Crystals that contain silver: mean nearest-neighbour distance and density

Calculated mean nearest-neighbour distance and density are tabulated for 8 crystals that contain silver. Calculations were done with PET-OMat-S in UPET. The mean atomic mass is given by the chemical formula alone and was not calculated. Whether each of these crystals can be made is not shown by such calculations, and some are known only on paper.

<table>
<tr><th>crystal</th><th>mean atomic mass (u)</th><th>mean nearest-neighbour distance (Å)</th><th>density (g/cm³)</th></tr>
<tr><td>AgW2 (I4/mmm)</td><td>158.5</td><td>2.680</td><td>15.960</td></tr>
<tr><td>InAg9Sn2 (P-6m2)</td><td>110.3</td><td>2.944</td><td>9.238</td></tr>
<tr><td>Ag2BrCl (R-3m)</td><td>82.8</td><td>2.843</td><td>5.866</td></tr>
<tr><td>TmInAg2 (Heusler)</td><td>124.9</td><td>3.003</td><td>9.945</td></tr>
<tr><td>InAgSe2 (I-42d)</td><td>95.2</td><td>2.653</td><td>5.453</td></tr>
<tr><td>Co2NiCu8Ag4Rh (P4mm)</td><td>76.2</td><td>2.618</td><td>9.491</td></tr>
<tr><td>Rb3AgAu2C6N6 (P-1)</td><td>50.8</td><td>1.626</td><td>3.058</td></tr>
<tr><td>In2CuAg3Sn2 (Pm)</td><td>106.8</td><td>2.816</td><td>8.232</td></tr>
</table>

A tendency is seen: as the mean nearest-neighbour distance rises, the mean atomic mass mostly rises with it. Against this trend, the mean atomic mass of InAg9Sn2 (110.3 u) is lower than that of AgW2 (158.5 u), even though the mean nearest-neighbour distance of InAg9Sn2 (2.944 Å) is larger than that of AgW2 (2.680 Å).